For this exercise we took 9 crystals that contain zirconium and calculated their effective electron mass and band gap with r2SCAN, using Quantum ESPRESSO. The results are in the table. We did not relax the structures in this step. They had already been relaxed with PBEsol. The mean atomic mass in the table was not a result of the calculations. It followed directly from the chemical formula.

| crystal | mean atomic mass (u) | electron mass (mₑ) | band gap (eV) |
|---|---|---|---|
| ZrHfO4 (Pc) | 55.62 | 2.330 | 4.51 |
| BaZrO3 (I4/mcm) | 55.31 | 0.521 | 3.86 |
| Zr3Hf2O10 (I4/mmm) | 52.71 | 0.841 | 3.89 |
| BaSrZr2O6 (Amm2) | 50.34 | 0.543 | 3.89 |
| KLaZr2O6 (Amm2) | 45.64 | 0.666 | 3.86 |
| ZrO2 (P4_2/nmc) | 41.07 | 0.827 | 4.66 |
| ZrO2 (fluorite) | 41.07 | 0.830 | 3.98 |
| KNaZrN2 (P-4m2) | 36.27 | 0.529 | 1.75 |
| ZrTiO4 (Pmma) | 33.85 | 0.785 | 2.60 |

Looking down the effective electron mass column, we found the largest value for ZrHfO4 (2.330 mₑ) and the smallest for BaZrO3 (0.521 mₑ). The band gap and the effective electron mass tended to move together. Crystals whose band gap was larger mostly had an effective electron mass that was larger. Not all crystals followed this. Compared with ZrTiO4, BaSrZr2O6 had a larger band gap, 3.89 eV against 2.60 eV, and still a smaller effective electron mass, 0.543 mₑ against 0.785 mₑ.